Outward shift of the neighbours and maximum shift of a host atom of bismuth vacancies

Here we give calculated outward shift of the neighbours and maximum shift of a host atom for 11 bismuth vacancies. All values come from SevenNet-0 runs in SevenNet.

```
crystal      crystal structure                                                defect  mean outward shift of neighbours (Å)  max. shift of a host atom (Å)
Sc2InBiN4               P4/mmm                          Bi vacancy, cell of 31 atoms                                  0.06                          0.090
BiVO4                 I4_1/amd                          Bi vacancy, cell of 35 atoms                                  0.12                          0.182
CuBiSeO                 P4/nmm                          Bi vacancy, cell of 31 atoms                                  0.19                          0.193
ScFe2BiO6                   R3                          Bi vacancy, cell of 39 atoms                                  0.11                          0.238
Li5Bi                      R32                          Bi vacancy, cell of 23 atoms                                  0.02                          0.294
BaBiO3                    C2/m            Bi vacancy (site 1 of 2), cell of 29 atoms                                  0.13                          0.321
LaFeBi2O6                   R3            Bi vacancy (site 1 of 2), cell of 29 atoms                                  0.29                          0.394
Bi2Sb2Te5Se                 Cm  Bi vacancy (next to 2 Se and 4 Te), cell of 29 atoms                                  0.21                          0.411
Al4Bi2O9                  Pbam                          Bi vacancy, cell of 29 atoms                                  0.24                          0.483
Rb3Bi                 P6_3/mmc                          Bi vacancy, cell of 23 atoms                                  0.17                          0.500
InBi2SbTe6                   –     Bi vacancy (site 2 of 2), sheet, cell of 19 atoms                                  0.01                          2.002
```

In this set, the outward shift of the neighbours is largest for the Bi vacancy in LaFeBi2O6 (0.29 Å) and smallest for the Bi vacancy in InBi2SbTe6 (0.01 Å). Within this set, maximum shift of a host atom and outward shift of the neighbours appear unrelated. The 6 crystals that contain oxygen have a mean outward shift of the neighbours of 0.18 Å, the others 0.09 Å.